**Band gaps of crystals of space group R3 from calculation**

We calculated the band gaps of 11 crystals of space group R3 using PBE as implemented in ABINIT, and the results are collected in the following table. All calculations were carried out on structures that had been relaxed beforehand using PBEsol. The column of mean atomic masses is derived from the formulas and is not a result of the calculations. The band gaps obtained with PBE are, as a rule, smaller than those found by measurement.

```
crystal     mean atomic mass (u)  band gap (eV)
TaCr3Si4                      56            0.0
Pt3Se4S2                     107            0.0
Al2Se3                        58            1.2
Li2NbBiO6                     41            1.5
Na2TiMoO6                     29            2.0
AlInO3                        38            2.4
ScAlGaInO6                    35            3.2
NaLiTa2O6                     49            3.4
Li2TaNbO6                     38            3.6
Al3InO6                       29            3.8
Y2ScAlO6                      35            4.7
```

Averaged over the 8 crystals that contain oxygen, the band gap is 3.1 eV, compared with 0.4 eV for the others. In general, a higher mean atomic mass goes along with a smaller band gap in this set. This trend does not hold for every pair, however. Of Li2TaNbO6 and Na2TiMoO6, Li2TaNbO6 has the higher mean atomic mass (38 u against 29 u), yet its band gap (3.6 eV) is larger than that of Na2TiMoO6 (2.0 eV).